## The effective hole mass, band gap and mean nearest-neighbour distance of crystals of three elements

For this report I calculated the effective hole mass, band gap and mean nearest-neighbour distance of 10 crystals of three elements, using PBEsol+D3 in SIESTA 5.4.2, and the results are gathered in the table below. It should be said that the mean atomic mass is taken from the formula and is not an output of the calculations.

```
crystal   structure  mean atomic mass (u)  hole mass (mₑ)  band gap (eV)  mean nearest-neighbour distance (Å)
BaSnF4       P4/nmm                  55.3            2.28           3.33                               2.3350
SiGe3O8        Immm                  31.2            1.27           1.91                               1.8345
MgSn3O4        I4mm                  55.6            0.74           1.21                               2.0987
Mg4SeO3       Pm-3m                  28.0            0.61           3.11                               2.3231
Ca2AsCl        R-3m                  47.6            0.55           1.27                               2.8836
Al2SeS       P6_3mc                  41.2            0.45           1.05                               2.3869
GaAlP2           Cm                  39.7            0.34           1.56                               2.3603
LiGaTe2       I-42d                  83.0            0.31           1.79                               2.6359
Al4As3P       P-43m                  45.5            0.26           1.25                               2.4157
Al3SbAs2      I-4m2                  58.8            0.21           1.15                               2.5093
```

Looking at the effective hole mass, the two ends of the range are BaSnF4 at 2.28 mₑ and Al3SbAs2 at 0.21 mₑ. The data suggest that the effective hole mass tends to decrease as the mean nearest-neighbour distance increases, even if not every crystal follows this.

One exception concerns Ca2AsCl and Al4As3P. The mean nearest-neighbour distance is larger for Ca2AsCl (2.8836 Å) than for Al4As3P (2.4157 Å), while the effective hole mass of Ca2AsCl, at 0.55 mₑ, is larger than that of Al4As3P, at 0.26 mₑ. The 4 crystals that contain aluminium have a mean effective hole mass of 0.32 mₑ, whereas the others have a mean of 0.96 mₑ.